**Computed band gap, elastic constant C11, shear modulus and elastic constant C44 across crystals that contain caesium**

For 11 crystals that contain caesium, we calculated the band gap, elastic constant C11, shear modulus and elastic constant C44 with PBEsol as implemented in VASP 6.6.1.

```
crystal	structure	band gap (eV)	C11 (GPa)	shear modulus (GPa)	C44 (GPa)
Cs2Mg2I3Br3	P-6m2	3.485	23.7	4	0.53
CsRbHfI6	F-43m	1.979	16.5	6	7.76
Cs3MgCl5	I4/mcm	4.510	19.2	8	10.71
Cs2LiAlH6	Fm-3m	2.096	28.9	10	30.36
CsAuO	I4/mmm	1.197	45.7	10	5.43
CsBrO3	R3m	3.919	38.6	11	10.22
CsInSe2	I4/mcm	1.705	35.8	11	9.63
Cs2Cd2I3Br3	R-3m	0.000	40.8	12	13.46
CsZnSb	P-6m2	0.440	71.2	17	11.24
CsMg4P3	P4/mmm	1.270	89.6	21	11.57
CsZnAs	P-6m2	0.342	86.3	22	13.69
```

Crystals with a higher elastic constant C11 tend to have a smaller band gap. The tendency does not hold for CsMg4P3 and Cs2Cd2I3Br3. Although CsMg4P3 has a higher elastic constant C11, 89.6 GPa compared with 40.8 GPa, its band gap of 1.270 eV is larger than the 0.000 eV of Cs2Cd2I3Br3. A mean band gap of 3.088 eV is found for the 3 crystals that contain magnesium, while the other crystals average 1.460 eV.